Computed elastic constant C44, bulk modulus, estimated Vickers hardness and density, crystals that contain arsenic

For 10 crystals that contain arsenic, elastic constant C44, bulk modulus, estimated Vickers hardness and density were calculated with PET-OMAD-S+D3(BJ), using UPET. The results are collected below.

```
crystal	structure	C44 (GPa)	bulk modulus (GPa)	estimated Vickers hardness (GPa)	density (g/cm³)
InAs	zinc blende	34.5	58.05	3.78	5.751
In4SbAs2P	P-42m	33.0	57.13	3.66	5.632
AlGaIn4As6	P3m1	23.1	62.89	4.10	5.439
Ga5As4P	R3m	33.9	73.13	5.89	5.250
Ga2AsP	P-4m2	52.8	75.40	6.00	4.913
B5SbAs2P2	I-4m2	124.9	142.12	16.08	4.877
Al2InSbAs2	I-4m2	38.7	61.46	4.34	4.720
AlIn2AsP2	P3m1	26.5	70.70	4.58	4.568
Al4Ga3As6N	R3m	29.2	78.35	3.58	4.555
Al5As2P3	I-4m2	51.9	80.97	5.89	3.010
```

For most crystals, the higher the bulk modulus, the lower the density. The trend does not always hold. Ga5As4P has a higher bulk modulus than Al2InSbAs2 (73.13 GPa against 61.46 GPa), yet its density is higher: 5.250 g/cm³ compared with 4.720 g/cm³. Ga2AsP and AlIn2AsP2 also run against the trend. The bulk modulus of Ga2AsP is higher (75.40 GPa against 70.70 GPa), but the density of Ga2AsP, 4.913 g/cm³, is higher than the 4.568 g/cm³ found for AlIn2AsP2. At 142.12 GPa, the bulk modulus of B5SbAs2P2 is the highest in the table. At 57.13 GPa, that of In4SbAs2P is the lowest.